### A look at band gap and density in crystals of space group C2/m

The following table brings together 12 crystals of space group C2/m, with band gap and density for each, as calculated with r2SCAN in the program VASP.

<table>
<tr><th>crystal</th><th>band gap (eV)</th><th>density (g/cm³)</th></tr>
<tr><td>CaFeBrO2</td><td>0.843</td><td>3.980</td></tr>
<tr><td>SiGe4</td><td>0.618</td><td>4.762</td></tr>
<tr><td>MgZnGeO4</td><td>2.926</td><td>4.858</td></tr>
<tr><td>ScAl3Ga2N6</td><td>3.424</td><td>5.261</td></tr>
<tr><td>Ti4Pb2Cl2O9</td><td>2.288</td><td>5.352</td></tr>
<tr><td>Mg2TaN3</td><td>1.514</td><td>7.242</td></tr>
<tr><td>Cd2Ag3BiO6</td><td>0.000</td><td>7.472</td></tr>
<tr><td>ZrRuN2</td><td>0.564</td><td>8.575</td></tr>
<tr><td>ZrTa3C2</td><td>0.000</td><td>12.546</td></tr>
<tr><td>Cu3Pt</td><td>0.000</td><td>12.694</td></tr>
<tr><td>ZrHf5N6</td><td>0.000</td><td>12.758</td></tr>
<tr><td>TaW2Mo</td><td>0.000</td><td>16.390</td></tr>
</table>

- A mean band gap of 0.188 eV for the 3 crystals that contain zirconium stands against 1.290 eV for all the others.
- Broadly speaking, a larger band gap goes hand in hand with a lower density in this table.
- The trend does not always hold. ScAl3Ga2N6 has a larger band gap than CaFeBrO2 (3.424 eV against 0.843 eV), yet its density is higher: 5.261 g/cm³ compared with 3.980 g/cm³.